Crystals of three elements: densities of states near the Fermi level

This table reports calculated densities of states near the Fermi level for 20 crystals of three elements. The calculations were made with rSCAN in VASP. The structures used here had previously been relaxed with PBE. The mean atomic mass follows directly from the formula and does not depend on the calculations.

```
crystal     structure  DOS within 0.2 eV of the Fermi level (states/eV per atom)  mean atomic mass (u)
Ti6BiSb         P-6m2                                                       1.41                    77
VWN2           P4/mmm                                                       0.61                    66
TiMoN2          P-6m2                                                       0.58                    43
ScHF     half-Heusler                                                       0.58                    22
TaMoN2          P-6m2                                                       0.57                    76
TiMoN           I-4m2                                                       0.51                    53
Ti2HgN2          P4mm                                                       0.49                    65
CrMoN          P4/nmm                                                       0.49                    54
HfPtSi2          Pmma                                                       0.47                   107
BaReO3       P6_3/mmc                                                       0.47                    74
ScTaMo4         F-43m                                                       0.47                   102
Ti2NbN3         P-3m1                                                       0.46                    38
MnAlGa2       Heusler                                                       0.42                    55
Ti3AlN4         Pm-3m                                                       0.38                    28
BaZrTe3      P6_3/mmc                                                       0.34                   122
TaNb3C4          Cmmm                                                       0.33                    63
Cd2SbCl          R-3m                                                       0.25                    96
Hf3NbC4          R-3m                                                       0.23                    85
SiSnSe4          Cmmm                                                       0.23                    77
MnCoB8           P2/m                                                       0.20                    20
```

The mean atomic mass does not follow the density of states near the Fermi level in any evident way here. The density of states near the Fermi level does not separate ScHF and TaMoN2 (0.58 states/eV per atom against 0.57 states/eV per atom), but the mean atomic mass does, at 22 u and 76 u. Taking the 6 crystals that contain titanium as a group, I obtain a mean density of states near the Fermi level of 0.64 states/eV per atom, against 0.40 states/eV per atom for all other entries. Among these crystals, the density of states near the Fermi level reaches its maximum of 1.41 states/eV per atom for Ti6BiSb and its minimum of 0.20 states/eV per atom for MnCoB8.